**Computed volume per atom and density across crystals that contain hafnium**

For 7 crystals that contain hafnium, the volume per atom and density were calculated with PET-OMAD-S using UPET 0.3.1, and the table gives the results.

```
crystal     structure  volume per atom (Å³)  density (g/cm³)
Ca2ZrHfS6          R3                 22.97             3.92
HfTiS4           Cmmm                 20.50             4.79
K2HfF6           C2/c                 14.20             4.82
RbHfCuN2        P-4m2                 17.97             6.57
Zr2HfN3          Cmcm                 11.64             9.58
Hf3Ti      Cu3Au type                 20.34            11.90
HfTaB2         P4/mmm                 12.73            12.43
```

In most pairs, the crystal with the larger volume per atom has the lower density. The tendency fails for Hf3Ti and K2HfF6. Although Hf3Ti has the larger volume per atom, 20.34 Å³ against 14.20 Å³, its density of 11.90 g/cm³ is higher than the 4.82 g/cm³ of K2HfF6. Hf3Ti takes up more volume per atom than K2HfF6 yet has the higher density. The explanation is its mean atomic mass of 145.83 u, against 41.19 u. Density is mean atomic mass divided by volume per atom, so heavier atoms can outweigh a larger volume. HfTiS4 and Hf3Ti have nearly the same volume per atom, 20.50 Å³ and 20.34 Å³, but clearly different densities: 4.79 g/cm³ and 11.90 g/cm³. Of all entries, HfTaB2 reaches the highest density (12.43 g/cm³) and Ca2ZrHfS6 the lowest (3.92 g/cm³).